## How crystals of space group Pmmm compare in Young's moduli

Using SevenNet and SevenNet-l3i5, we calculated the Young's moduli for 8 crystals of space group Pmmm, and the table shows the results. One property here is not a result of the calculations at all: the mean atomic mass follows from the formula alone.

| crystal | mean atomic mass (u) | Young's modulus (GPa) |
|---|---|---|
| Al7Co4Pt | 52 | 167.6 |
| Cu3SeC | 56 | 73.8 |
| Al8Co6CuPt | 52 | 162.9 |
| HfTa3O8 | 71 | 187.8 |
| HfNb3O8 | 49 | 177.1 |
| HfV3O8 | 38 | 240.1 |
| CoCuRu2 | 81 | 182.3 |
| TaW3Si8 | 80 | 252.1 |

Of all the crystals here, TaW3Si8 has the highest Young's modulus (252.1 GPa) and Cu3SeC the lowest (73.8 GPa). There is no clear trend linking Young's modulus and mean atomic mass among these crystals. Swap one element for the next one down its group and the Young's modulus changes, but not always in the same direction: HfV3O8 240.1 GPa, HfNb3O8 177.1 GPa, HfTa3O8 187.8 GPa.